Calculations with Stillinger-Weber in LAMMPS 22 Jul 2025 provide the lattice parameter a, Poisson's ratio and longitudinal speed of sound of 8 crystals of space group P-43m, which are set out in the table below.

```
crystal    a (Å)  Poisson's ratio  longitudinal speed of sound (km/s)
Zn3HgTe4  6.1876             0.33                               3.532
Hg4TeS3   6.0038             0.35                               3.346
Cd4SeS3   5.8887             0.23                               4.666
Cd3HgSe4  6.0589             0.28                               3.760
Zn4SeS3   5.5013             0.32                               5.292
CdHg3S4   5.8525             0.31                               3.862
ZnCd3Te4  6.3837             0.30                               3.534
ZnHg3Te4  6.3700             0.34                               2.953
```

Looking across the table, the lattice parameter a is mostly smaller where the longitudinal speed of sound is higher, even if this does not hold for every pair of crystals. The comparison between ZnCd3Te4 and Hg4TeS3 does not fit this picture. The longitudinal speed of sound of ZnCd3Te4 is 3.534 km/s, higher than the 3.346 km/s of Hg4TeS3, but the lattice parameter a of ZnCd3Te4 is larger, at 6.3837 Å compared with 6.0038 Å. The largest lattice parameter a in the table is found for ZnCd3Te4, namely 6.3837 Å, and the smallest for Zn4SeS3, namely 5.5013 Å.